### Calculated electron affinity and surface energy relative to the bulk and H2 of films with (110) faces that contain germanium

In this exercise we examine 6 films with (110) faces that contain germanium. The table reports their electron affinity and surface energy relative to the bulk and H2, each calculated with PBEsol as implemented in GPAW 26.7.0.

```
crystal      crystal structure              film  electron affinity (eV)  surface energy against bulk and H2 (J/m²)
GeSn(110)          zinc blende   8.7 Å, H-capped                    3.78                                      0.431
SiGe(110)          zinc blende  15.7 Å, H-capped                    3.64                                      0.294
SiGe3(110)                C2/m  11.4 Å, H-capped                    3.52                                      0.359
SiGeSn(110)               C2/m   7.9 Å, H-capped                    3.34                                      0.435
Ge3Sn(110)                C2/m   4.0 Å, H-capped                    3.21                                      0.416
Ge(110)                diamond   4.0 Å, H-capped                    3.09                                      0.349
```

The largest electron affinity in the table belongs to GeSn(110) (3.78 eV), the smallest to Ge(110) (3.09 eV). No consistent connection between the surface energy relative to the bulk and H2 and the electron affinity can be discerned in these data.